Exercise on zinc vacancies in crystals that contain sulfur: maximum shift of a host atom and outward shift of the neighbours

We start from 11 zinc vacancies in crystals that contain sulfur. For each of them the table gives the maximum shift of a host atom and outward shift of the neighbours, calculated at the Stillinger-Weber level with LAMMPS 22 Jul 2025.

```
crystal,crystal structure,defect,max. shift of a host atom (Å),mean outward shift of neighbours (Å)
Zn3Cd2Te2S3,R3m,"Zn vacancy (site 2 of 3), cell of 29 atoms",0.75,-0.182
Zn3CdSeS3,P3m1,"Zn vacancy (next to 4 S), +3% biaxial strain in the (0001) plane, cell of 31 atoms",0.66,-0.201
Zn2CdHgS4,P3m1,"Zn vacancy (site 2 of 2), cell of 31 atoms",0.63,-0.210
Zn3Cd2SeS4,R3m,"Zn vacancy (next to 4 S), cell of 39 atoms",0.62,-0.214
Zn3Cd2Se4S,R3m,"Zn vacancy (site 1 of 3), cell of 29 atoms",0.40,-0.365
Zn3Se2S,P6_3mc,"Zn vacancy (next to 4 Se), cell of 35 atoms",0.38,-0.356
Zn3Cd2S5,R3m,"Zn vacancy (site 2 of 3), cell of 29 atoms",0.34,-0.330
ZnS,R3m,"Zn vacancy (site 1 of 3), cell of 23 atoms",0.34,-0.316
Zn6SeS5,P3m1,"Zn vacancy (site 4 of 6), cell of 35 atoms",0.33,-0.327
Zn3TeSeS,P3m1,"Zn vacancy (next to 1 S and 3 Te), cell of 23 atoms",0.30,-0.201
Zn3Cd3Se2S4,P3m1,"Zn vacancy (next to 1 S and 3 Se), cell of 35 atoms",0.05,0.028
```

Knowing the outward shift of the neighbours of a crystal here tells us little about its maximum shift of a host atom. The outward shift of the neighbours ranges from -0.365 Å for the Zn vacancy in Zn3Cd2Se4S to 0.028 Å for the Zn vacancy in Zn3Cd3Se2S4.